Here we compare 6 molybdenum-doped crystals that contain antimony by their change in volume per atom and substitution energy. All values come from calculations with PBEsol in VASP 6.6.1.

| crystal | crystal structure | defect | change in volume (%) | substitution energy (eV) |
|---|---|---|---|---|
| Cu3SbSe4 | I-42m | Mo-doped, cell of 32 atoms | -1.700 | 0.233 |
| VCoSb | half-Heusler | Mo-doped, cell of 24 atoms | 0.855 | 1.015 |
| Li2TaSbO6 | R3 | Mo-doped, cell of 40 atoms | -0.364 | 3.905 |
| NbSbTe4 | P2/m | Mo-doped, cell of 24 atoms | -1.171 | 0.987 |
| TiSb2 | I4/mcm | Mo-doped, cell of 24 atoms | -0.408 | 1.506 |
| CdSb2O6 | P-31m | Mo-doped, cell of 27 atoms | -0.242 | -0.896 |

The substitution energy ranges from -0.896 eV for Mo-doped CdSb2O6 to 3.905 eV for Mo-doped Li2TaSbO6. The data give no clear link between the substitution energy and the change in volume per atom. The defect energies refer to neutral defects, with atoms exchanged with the pure elements.